# Calculated density of states at the Fermi level and Fermi velocity of crystals that contain tungsten

Here we collect the density of states at the Fermi level and Fermi velocity of 6 crystals that contain tungsten. The values come from calculations with WC, run in FLEUR. The geometries come from an earlier relaxation with PBEsol. The mean atomic mass is not a calculated result. It follows from the formula.

| crystal | structure | mean atomic mass (u) | DOS at the Fermi level (states/eV per atom) | mean Fermi velocity (×10⁵ m/s) |
|---|---|---|---|---|
| WSiC2 | P-4m2 | 59.0 | 0.70 | 4.0 |
| NbAlW | P-6m2 | 101.2 | 0.66 | 4.6 |
| AlW3 | Fm-3m | 144.6 | 0.85 | 4.7 |
| TaAlW | P-6m2 | 130.6 | 0.62 | 4.9 |
| TiAlW | P-6m2 | 86.2 | 0.44 | 5.1 |
| HfAlW | P-6m2 | 129.8 | 0.41 | 6.2 |

The density of states at the Fermi level tends to fall as the Fermi velocity rises. When the Fermi velocity is higher, the density of states at the Fermi level is mostly lower. An exception is AlW3. Its Fermi velocity of 4.7 ×10⁵ m/s is higher than the 4.0 ×10⁵ m/s of WSiC2. Its density of states at the Fermi level of 0.85 states/eV per atom is higher than the 0.70 states/eV per atom of WSiC2.